Results for single layers that contain sulfur: mean nearest-neighbour distance and effective electron mass

I computed the mean nearest-neighbour distance and effective electron mass for 8 single layers that contain sulfur with MS2, using GPAW 26.7.0, and collect the results in the following table.

```
crystal,mean nearest-neighbour distance (Å),electron mass (mₑ)
GeSn2Se3S3,2.51,0.329
SnSeS,2.62,0.346
GeSeS,2.46,0.266
GeS,2.40,0.351
GaS,2.35,0.564
WS2,2.41,0.305
ZrSeS,2.61,0.467
SnS,2.56,0.210
```

Among these crystals, the mean nearest-neighbour distance of SnSeS is largest, at 2.62 Å, while that of GaS is smallest, at 2.35 Å. In this table I find no clear relation between the mean nearest-neighbour distance and the effective electron mass.